The table lists the band gaps of 10 crystals that contain boron, calculated with optB88-vdW in CP2K. All structures had been relaxed with rev-vdW-DF2 prior to these calculations. The mean atomic mass column is obtained from composition alone, not from the calculations.

| crystal | structure | mean atomic mass (u) | band gap (eV) |
|---|---|---|---|
| BN | P6_3/mmc | 12.4 | 3.598 |
| AlBN2 | Pmmn | 16.5 | 3.527 |
| AlBN2 | Pmm2 | 16.5 | 3.086 |
| AlB3PN3 | Imm2 | 16.6 | 1.282 |
| ScBN2 | Pmm2 | 20.9 | 0.355 |
| Ga3B3Sb2N4 | P-6m2 | 45.1 | 0.000 |
| Ga3B3P2N4 | P-6m2 | 30.0 | 0.000 |
| ScBN2 | Pmmn | 20.9 | 0.000 |
| Al3B3P2N4 | P3m1 | 19.3 | 0.000 |
| Ga3B3As2N4 | P-6m2 | 37.3 | 0.000 |

For AlBN2 (Pmmn) and AlB3PN3, mean atomic mass agrees closely (16.5 u against 16.6 u), but band gap does not (3.527 eV against 1.282 eV). Crystals with a higher mean atomic mass tend to have a smaller band gap.

For ScBN2 (Pmm2) and Al3B3P2N4 the trend does not hold: ScBN2 (Pmm2) has the higher mean atomic mass (20.9 u, 19.3 u for Al3B3P2N4), and its band gap of 0.355 eV is larger than the 0.000 eV of Al3B3P2N4. For the subset of 3 crystals that contain gallium, the mean band gap is 0.000 eV. For the remaining crystals it is 1.693 eV.